Elastic constant C13 and formation energy of crystals of three elements

Using UPET 0.3.1 with PET-OMat-S, elastic constant C13 and formation energy were calculated for 11 crystals of three elements. The table gives the results.

| crystal | C13 (GPa) | formation energy (eV/atom) |
|---|---|---|
| Ti3Cu7Mo3 (R3m) | 110.0 | 0.062 |
| CoCu2Ag (P-6m2) | 82.9 | 0.209 |
| In4CuAg (I422) | 49.4 | 0.005 |
| Cu2Ag7Sn3 (P3m1) | 49.8 | 0.121 |
| InBN2 (P3m1) | 101.7 | 0.138 |
| Mn3Cu3Sn2 (P4mm) | 79.8 | 0.073 |
| CaLiP (P-62m) | 25.8 | −1.046 |
| NbAl2Ru (I-4m2) | 145.1 | −0.350 |
| KPd2As2 (P4/mmm) | 45.6 | −0.398 |
| Al6Pt3Ir (P3m1) | 103.0 | −0.953 |
| HfTiSi (P4/nmm) | 90.1 | −0.719 |

Within this set, the formation energy cannot be read off from the elastic constant C13. Mean formation energy: 0.094 eV/atom for the 5 crystals that contain copper, −0.555 eV/atom for all others. The elastic constant C13 hardly separates InBN2 (101.7 GPa) from Al6Pt3Ir (103.0 GPa), yet the formation energy does: 0.138 eV/atom against −0.953 eV/atom.